The mean nearest-neighbour distance, density and formation energy given here for 7 crystals that contain zinc were obtained by calculation, using SevenNet-0 as implemented in SevenNet 0.13.0.

| crystal | structure | mean nearest-neighbour distance (Å) | density (g/cm³) | formation energy (eV/atom) |
|---|---|---|---|---|
| Zn2PHS5 | P-1 | 1.965 | 2.9 | −0.4059 |
| MgZn3S4 | P3m1 | 2.368 | 3.5 | −0.9537 |
| Zn3CdTe2S2 | Cmm2 | 2.497 | 5.0 | −0.5705 |
| ZnCrGaFe | P4mm | 2.527 | 7.8 | −0.0011 |
| MgZnHgTe3 | Cm | 2.756 | 5.6 | −0.5109 |
| ZnHg2PbTe4 | Pmm2 | 2.816 | 6.6 | −0.2897 |
| GdZn2 | cubic Laves | 2.904 | 8.2 | −0.3285 |

The mean nearest-neighbour distance and the density tend to go together in this table: a larger mean nearest-neighbour distance usually comes with a higher density. MgZnHgTe3 and ZnCrGaFe go against this tendency. The mean nearest-neighbour distance of MgZnHgTe3 (2.756 Å) is larger than that of ZnCrGaFe (2.527 Å), yet its density (5.6 g/cm³) is lower than the density of ZnCrGaFe (7.8 g/cm³). Averaged over the 3 crystals that contain sulfur, the density is 3.8 g/cm³. For the remaining crystals the mean is 7.0 g/cm³.